Calculated substitution energy, change in volume per atom and density of states near the Fermi level of sulfur-doped crystals

Below are calculated substitution energy, change in volume per atom and density of states near the Fermi level for 9 sulfur-doped crystals. The method throughout is PBE+D3(BJ), and the code is VASP.

| crystal | crystal structure | defect | substitution energy (eV) | change in volume (%) | DOS within 0.4 eV of the Fermi level (states/eV per atom) |
|---|---|---|---|---|---|
| TiPtSe4 | P-3m1 | S-doped, cell of 24 atoms | −0.36 | −0.584 | 0.317 |
| Ti3Te4Se2 | P3m1 | S-doped, cell of 36 atoms | −0.43 | −0.328 | 0.465 |
| TaMoSe4 | P-6m2 | S-doped, cell of 24 atoms | −0.39 | −0.714 | 0.363 |
| Hf3Te2Se4 | P-3m1 | S-doped, cell of 36 atoms | −1.33 | −0.793 | 0.175 |
| PtSe2 | CdI2 type | S-doped, cell of 27 atoms | −0.07 | −0.569 | 0.256 |
| CuIBr | P-4m2 | S-doped, cell of 24 atoms | 1.32 | −2.345 | 0.949 |
| TiMoSe4 | P-6m2 | S-doped, cell of 24 atoms | −0.39 | −0.681 | 0.279 |
| HfSnSe4 | P2/m | S-doped, cell of 24 atoms | −0.42 | −0.621 | 0.216 |
| HfSn3Se8 | P2/m | S-doped, cell of 24 atoms | −0.21 | −0.695 | 0.141 |

As far as this table goes, the density of states near the Fermi level and the substitution energy are not related in any obvious way. The substitution energy ranges from −1.33 eV for S-doped Hf3Te2Se4 up to 1.32 eV for S-doped CuIBr.